We calculated the density of states near the Fermi level, formation energy and volume per atom of 11 crystals of space group P-4m2 that contain silicon with PBEsol in VASP 6.6.1, and the results are listed below. We did not calculate the mean atomic mass. It is simply worked out from the chemical formula.

| crystal | DOS within 0.2 eV of the Fermi level (states/eV per atom) | formation energy (eV/atom) | volume per atom (Å³) | mean atomic mass (u) |
|---|---|---|---|---|
| SiPb3 | 0.3 | 0.42 | 35.108 | 162.42 |
| TaSi3Ge4 | 0.5 | 0.38 | 22.127 | 69.47 |
| CdSiBi2 | 0.5 | 0.27 | 27.023 | 139.61 |
| Ca3Hf3Si2C2 | 0.5 | -0.22 | 18.907 | 73.59 |
| Nb2CuAuSi4 | 0.2 | -0.47 | 14.569 | 69.83 |
| Ti2CuAuSi4 | 0.5 | -0.48 | 14.180 | 58.57 |
| V2CoNiSi2 | 1.1 | -0.48 | 13.024 | 45.95 |
| HfSiSe4 | 0.2 | -0.51 | 22.061 | 87.08 |
| Hf2ZnCuSi4 | 0.1 | -0.53 | 15.003 | 74.78 |
| Zr2CuAuSi4 | 0.4 | -0.59 | 15.871 | 69.41 |
| Lu2FeRuSi2 | 0.7 | -0.77 | 17.096 | 93.84 |

Looking down the volume per atom column, the largest value belongs to SiPb3 (35.108 Å³) and the smallest to V2CoNiSi2 (13.024 Å³). The mean atomic mass and the volume per atom mostly go up together in this table: a higher mean atomic mass usually comes with a larger volume per atom. Hf2ZnCuSi4 goes against this: its mean atomic mass is higher than that of TaSi3Ge4 (74.78 u against 69.47 u), yet its volume per atom is smaller (15.003 Å³ against 22.127 Å³). If we split the table, the 4 crystals that contain copper come to a mean volume per atom of 14.906 Å³, against 22.192 Å³ for all others.